The following table gives calculated values for 13 films that contain lanthanum. The ionisation energy, minimum direct gap and electron affinity were computed with HSE06@PBE, and all runs were performed with GPAW. Prior to these calculations, the crystal structures had been relaxed with r2SCAN.

| crystal | crystal structure | film | ionisation energy (eV) | minimum direct gap (eV) | electron affinity (eV) |
|---|---|---|---|---|---|
| LaTaO4(010) | P2/c | 17.0 Å | 7.89 | 6.0 | 1.97 |
| LaTaSiGeO8(100) | I-4m2 | 3.5 Å | 7.88 | 4.0 | 3.95 |
| LaCl3(0001) | P6_3/m | 6.6 Å | 7.82 | 6.5 | 1.37 |
| LaOF(0001) | R-3m | 6.7 Å | 6.70 | 6.2 | 0.90 |
| La2O3(0001) | P-3m1 | 18.1 Å | 6.58 | 5.8 | 0.97 |
| CaLaAlO4(100) | I4mm | 9.3 Å | 5.56 | 4.2 | 1.40 |
| LaCO(010) | C2/m | 7.9 Å | 5.42 | 4.6 | 0.94 |
| LaLuO3(11-20) | P3m1 | 5.6 Å | 5.33 | 4.4 | 1.29 |
| La2SO2(11-20) | P-3m1 | 4.0 Å | 5.28 | 4.1 | 1.36 |
| LaYO3(10-10) | R32 | 5.2 Å | 5.21 | 3.7 | 1.51 |
| LaHS(100) | P4/nmm | 8.1 Å | 4.56 | 2.2 | 2.32 |
| NaLaO2(11-20) | R-3m | 5.4 Å | 4.44 | 3.1 | 1.33 |
| LaAsTe(010) | Pnma | 8.3 Å | 4.36 | 1.3 | 3.02 |

A higher ionisation energy is, for the most part, accompanied by a larger minimum direct gap. One departure from the trend concerns LaTaSiGeO8(100) and LaCO(010). With an ionisation energy of 7.88 eV, LaTaSiGeO8(100) lies above LaCO(010) at 5.42 eV, but its minimum direct gap, 4.0 eV, is smaller than that of LaCO(010), 4.6 eV. The highest ionisation energy in the table belongs to LaTaO4(010) (7.89 eV), the lowest to LaAsTe(010) (4.36 eV).